For 10 crystals that contain hydrogen, densities were calculated with PBE in VASP, and the table gives the results. The mean atomic mass is not a calculated result but follows from the formula.

```
crystal     structure  density (g/cm³)  mean atomic mass (u)
LiH5             P3m1             0.65                     2
Mg12H              Pm             1.74                    23
Al5H             P4mm             2.20                    23
CsH       zinc blende             2.60                    67
Sc3H           I4/mmm             2.77                    34
Rb2ZrH4        P6/mmm             3.46                    38
Al3Sn2H3        Pm-3m             3.74                    40
AlGeSbH2        I-4m2             4.86                    45
YbH3             Imm2             8.91                    44
CaOs2H         P4/mmm            10.61                   105
```

- As a rule, though not in every case, the crystals with a higher density also have a higher mean atomic mass.
- The tendency fails for Al3Sn2H3 and CsH: density 3.74 g/cm³ against 2.60 g/cm³, mean atomic mass 40 u against 67 u. The crystal with the higher density, Al3Sn2H3, has the lower mean atomic mass.
- Although the atoms of CsH are heavier than those of Al3Sn2H3, CsH is less dense. The reason is the volume per atom, 42.79 Å³ for CsH against 17.84 Å³ for Al3Sn2H3.
- Density ranges from 0.65 g/cm³ for LiH5 to 10.61 g/cm³ for CaOs2H.